**Crystals of space group P3m1: calculated minimum direct gap, effective electron mass, formation energy and mean nearest-neighbour distance**

For 8 crystals of space group P3m1, the minimum direct gap, effective electron mass, formation energy and mean nearest-neighbour distance were calculated with WC. The program used was SIESTA. The table below shows the results.

| crystal | minimum direct gap (eV) | electron mass (mₑ) | formation energy (eV/atom) | mean nearest-neighbour distance (Å) |
|---|---|---|---|---|
| MgZn2CdTe4 | 0.979 | 0.092 | -0.408 | 2.698 |
| Mg3HgTe2S2 | 0.714 | 0.148 | -0.914 | 2.572 |
| Mg3ZnSe4 | 2.001 | 0.162 | -1.088 | 2.537 |
| Mg8Se3S5 | 2.623 | 0.229 | -1.407 | 2.492 |
| Be3Cd3Se5S | 0.944 | 0.152 | -0.565 | 2.322 |
| ScGaO3 | 2.523 | 0.365 | -2.679 | 2.015 |
| HfSiC2 | 1.300 | 0.341 | -0.101 | 1.958 |
| AlCuNF | 1.335 | 0.454 | -1.385 | 1.858 |

As a rule of thumb for this table, the larger the effective electron mass, the smaller the mean nearest-neighbour distance. Not every pair of crystals follows it. Mg3ZnSe4 and Be3Cd3Se5S do not follow this tendency. Mg3ZnSe4 has the larger effective electron mass (0.162 mₑ against 0.152 mₑ), but its mean nearest-neighbour distance is larger (2.537 Å against 2.322 Å). Split the table in two groups. The 4 crystals that contain magnesium have a mean effective electron mass of 0.158 mₑ, and all others have a mean of 0.328 mₑ. Of all crystals in the table, AlCuNF has the largest effective electron mass and MgZn2CdTe4 the smallest.